# Density of states near the Fermi level and distance to the site's neighbours of point defects in crystals that contain titanium

The table below lists the density of states near the Fermi level and distance to the site's neighbours of 11 point defects in crystals that contain titanium, calculated with r2SCAN in VASP.

```
crystal	crystal structure	defect	DOS within 0.4 eV of the Fermi level (states/eV per atom)	mean distance to neighbours (Å)
TiTaSi2Ge2	C2	25% In	0.281	2.85
TiS	WC type	Sn-doped, cell of 36 atoms	0.333	2.65
TiTaSi4	Amm2	25% Ge	0.403	2.63
KTiPBr2	P-6m2	Se-doped, cell of 35 atoms	0.228	2.54
Hf5TiN6	P4/mmm	20% Zr	0.326	2.27
Ti3NbCN3	R3m	16.7% O	0.443	2.20
TiNb3Al2C2	P3m1	N-doped, cell of 32 atoms	0.354	2.15
Ti2NbN3	Pmmm	16.7% C	0.409	2.14
TiNbAlC	P-6m2	25% N	0.353	2.14
TiN	rock salt	25% O	0.477	2.12
Ti8Al4CN3	P-3m1	11.1% O	0.422	2.12
```

Of the crystals in the table, 5 contain nitrogen. Their mean distance to the site's neighbours is 2.17 Å, against 2.49 Å for the others. The density of states near the Fermi level and the distance to the site's neighbours tend to run in opposite directions: where the density of states near the Fermi level is higher, the distance to the site's neighbours is usually smaller. Compare Ti3NbCN3 with 16.7% O and TiNbAlC with 25% N: the density of states near the Fermi level is 0.443 states/eV per atom for Ti3NbCN3 with 16.7% O and 0.353 states/eV per atom for TiNbAlC with 25% N, so Ti3NbCN3 with 16.7% O has the higher density of states near the Fermi level. Its distance to the site's neighbours, however, is larger: 2.20 Å against 2.14 Å. The tendency fails for Sn-doped TiS and Se-doped KTiPBr2 too. Although the density of states near the Fermi level of Sn-doped TiS, 0.333 states/eV per atom, is higher than that of Se-doped KTiPBr2, 0.228 states/eV per atom, the distance to the site's neighbours of Sn-doped TiS, 2.65 Å, is larger than that of Se-doped KTiPBr2, 2.54 Å.